# Crystals that contain gold compared by band gaps

Calculations with HSE06 in the unnamed plane-wave code supplied the band gaps for the 8 crystals that contain gold listed here. Before these calculations, the structures were relaxed with a different method, PBE+D3(BJ). No calculation was needed for the mean atomic mass, which is fixed by the composition of each crystal.

| crystal | band gap (eV) | mean atomic mass (u) |
|---|---|---|
| GaAuS2 (P3m1) | 0.000 | 82.7 |
| TlAuS2 (P3m1) | 0.000 | 116.4 |
| Li3AgAuH5 (Imm2) | 1.343 | 33.1 |
| Li3AgAuBr5 (Imm2) | 2.011 | 72.5 |
| YAuS2 (P3m1) | 0.840 | 87.5 |
| InAuS2 (P3m1) | 0.000 | 94.0 |
| AuBiF4 (Cmmm) | 2.109 | 80.3 |
| Ga2Au2Se3S (P3m1) | 0.000 | 100.3 |

As a rule, though not without exceptions, the mean atomic mass falls as the band gap rises. One departure from the rule concerns AuBiF4 and Li3AgAuH5. Although AuBiF4 has the larger band gap (2.109 eV, compared with 1.343 eV), its mean atomic mass of 80.3 u is higher than the 33.1 u of Li3AgAuH5. The 5 crystals that contain sulfur have a mean band gap of 0.168 eV, the others one of 1.821 eV.